The table below lists the longitudinal speed of sound, density and elastic constant C33 of 7 crystals that contain sulfur, all calculated with PET-OMat-S in UPET.

```
crystal           longitudinal speed of sound (km/s)  density (g/cm³)  C33 (GPa)
NaGaS2 (I-42d)                                 4.398             2.75      31.01
Hg5Te2S3 (I-4m2)                               2.892             7.32      49.54
Hg2SeS (I-42d)                                 2.971             7.37      55.74
MnCrSeS (P3m1)                                 4.169             5.44      80.53
CuHgSeS (P3m1)                                 3.335             6.61      95.64
CdS (rock salt)                                4.362             5.75     108.37
LaVSO2 (P4/mmm)                                6.004             5.45     242.59
```

Crystals with a higher longitudinal speed of sound mostly have a lower density, though not in every case. One exception is Hg2SeS compared with Hg5Te2S3: the longitudinal speed of sound of Hg2SeS is higher (2.971 km/s against 2.892 km/s), but its density is higher, at 7.37 g/cm³ against 7.32 g/cm³. The 3 crystals that contain mercury have a mean longitudinal speed of sound of 3.066 km/s. The rest come to 4.733 km/s. At the top end for longitudinal speed of sound is LaVSO2 with 6.004 km/s. At the bottom is Hg5Te2S3 with 2.892 km/s. With 4.398 km/s and 4.362 km/s, NaGaS2 and CdS are almost level in longitudinal speed of sound. Their density is another matter: 2.75 g/cm³ against 5.75 g/cm³.